The work function, mean nearest-neighbour distance, net spin moment per atom and surface energy given here for 7 films with (010) faces are results of PBE calculations carried out with Quantum ESPRESSO.

| crystal | crystal structure | film | work function (eV) | mean nearest-neighbour distance (Å) | net moment per atom (μB) | surface energy (J/m²) |
|---|---|---|---|---|---|---|
| CoCu3Ag(010) | Imm2 | 7.3 Å | 4.4 | 2.537 | 0.36 | 1.417 |
| Al3CoCuRu(010) | Amm2 | 6.2 Å | 4.8 | 2.506 | 0.02 | 1.742 |
| MnFeCo2(010) | Immm | 6.1 Å | 4.8 | 2.430 | 2.41 | 2.177 |
| CoNiCu(010) | Imm2 | 3.6 Å | 4.8 | 2.418 | 0.84 | 2.015 |
| FeCo(010) | P2_1/m | 12.0 Å | 4.8 | 2.407 | 2.27 | 2.319 |
| TiTaO4(010) | Cmmm | 13.6 Å | 4.3 | 1.978 | 0.12 | 0.406 |
| TiVO4(010) | Cmmm | 9.9 Å | 5.4 | 1.892 | 0.17 | 0.362 |

The net spin moment per atom ranges from 0.02 μB for Al3CoCuRu(010) to 2.41 μB for MnFeCo2(010). Where the surface energy is higher, the net spin moment per atom is usually larger too. Al3CoCuRu(010) does not follow this tendency. Compared with TiVO4(010), it has the higher surface energy (1.742 J/m² against 0.362 J/m²), but the smaller net spin moment per atom (0.02 μB against 0.17 μB).